Here the calculated maximum gap near the Fermi level and distance to the site's neighbours are shown for 16 point defects in crystals that contain sulfur. The values come from r2SCAN calculations carried out in the unnamed plane-wave code.

\begin{tabular}{lrrrr}
\hline
crystal & crystal structure & defect & max. gap near the Fermi level (eV) & mean distance to neighbours (Å) \\
\hline
BeS & zinc blende & 6.25\% As & 2.86 & 2.20 \\
AgCSN & Pnnm & Bi-doped, cell of 32 atoms & 1.73 & 2.23 \\
CuInS2 & I-42d & 25\% Ga & 0.55 & 2.32 \\
ZnS & wurtzite & Rh-doped, cell of 36 atoms & 1.10 & 2.38 \\
Cd4SeS3 & Pmm2 & Mn-doped, cell of 32 atoms & 1.25 & 2.44 \\
BaBBiS4 & P-1 & In-doped, cell of 42 atoms & 1.95 & 2.45 \\
AgGaS2 & I-42d & In-doped, cell of 32 atoms & 1.46 & 2.46 \\
GaInS2 & – & 25\% Ge, sheet & 1.05 & 2.53 \\
Zn2CdHgSe2S2 & Pm & In-doped, cell of 32 atoms & 0.87 & 2.59 \\
In4SeS5 & C2 & Cd-doped, cell of 40 atoms & 0.75 & 2.70 \\
SbS2 & – & Te-doped, sheet, cell of 30 atoms & 1.61 & 2.76 \\
ZnHgS2 & P3m1 & Cl-doped, cell of 36 atoms & 0.53 & 2.79 \\
CdAg2SnSeS3 & Cm & 16.7\% Cl & 0.37 & 2.79 \\
Cd3Se2S & Cm & Cl-doped, cell of 36 atoms & 1.13 & 2.81 \\
Pb6Te2Se3S & P3m1 & Sb-doped, cell of 36 atoms & 0.54 & 2.97 \\
CdHgTeS & P-4m2 & Cl-doped, cell of 32 atoms & 0.24 & 2.98 \\
\hline
\end{tabular}

The two ends of the distance to the site's neighbours column are Cl-doped CdHgTeS, whose value of 2.98 Å is the largest, and BeS with 6.25% As, whose value of 2.20 Å is the smallest. The distance to the site's neighbours mostly runs against the maximum gap near the Fermi level, so that a larger maximum gap near the Fermi level tends to come with a smaller distance to the site's neighbours. CuInS2 with 25% Ga and Te-doped SbS2 are one counterexample. The maximum gap near the Fermi level of Te-doped SbS2 (1.61 eV) is larger than that of CuInS2 with 25% Ga (0.55 eV), but the distance to the site's neighbours of Te-doped SbS2 (2.76 Å) is larger than that of CuInS2 with 25% Ga (2.32 Å).